## Values of density and mean nearest-neighbour distance in crystals that contain lead

Below are 21 crystals that contain lead with their density and mean nearest-neighbour distance, each calculated with r2SCAN using VASP 6.6.1.

```
crystal              density (g/cm³)  mean nearest-neighbour distance (Å)
La5AgPb3 (P6_3/mcm)              8.1                                 3.30
In4PbTe3 (I4/mcm)                6.9                                 3.19
CsPbIBr2 (Pmn2_1)                5.0                                 3.18
NaPb5 (P-42_1m)                  8.8                                 3.09
Pb4Te2SeS (C2/m)                 8.0                                 3.08
Pb2TeS (Fmmm)                    8.2                                 3.08
Pb4Se3S (R-3m)                   7.9                                 3.05
SnPbSbCl (R3m)                   6.4                                 3.02
Au2Pb (cubic Laves)             15.3                                 3.01
ZnPbSe2 (P4/mmm)                 7.3                                 2.90
GeSn2Pb3 (Imm2)                  7.1                                 2.81
GePb (zinc blende)               7.2                                 2.75
GePb (wurtzite)                  7.3                                 2.74
SiSn3Pb2 (Cm)                    6.4                                 2.72
Si3Pb (P2/m)                     5.0                                 2.43
Si3Pb (C2/m)                     5.0                                 2.42
Be2PbP2 (P-3m1)                  5.6                                 2.39
ZnCu2PbS4 (Pmn2_1)               5.3                                 2.34
HfTi2Pb3O9 (P4/mmm)              9.0                                 2.13
LiGaPb2O6 (P-31m)                8.3                                 2.05
PbSO3 (P2_1/m)                   6.5                                 1.74
```

In these crystals, the mean nearest-neighbour distance does not follow the density in any clear way. SnPbSbCl and PbSO3 have nearly the same density (6.4 g/cm³ and 6.5 g/cm³) but clearly different mean nearest-neighbour distances (3.02 Å and 1.74 Å).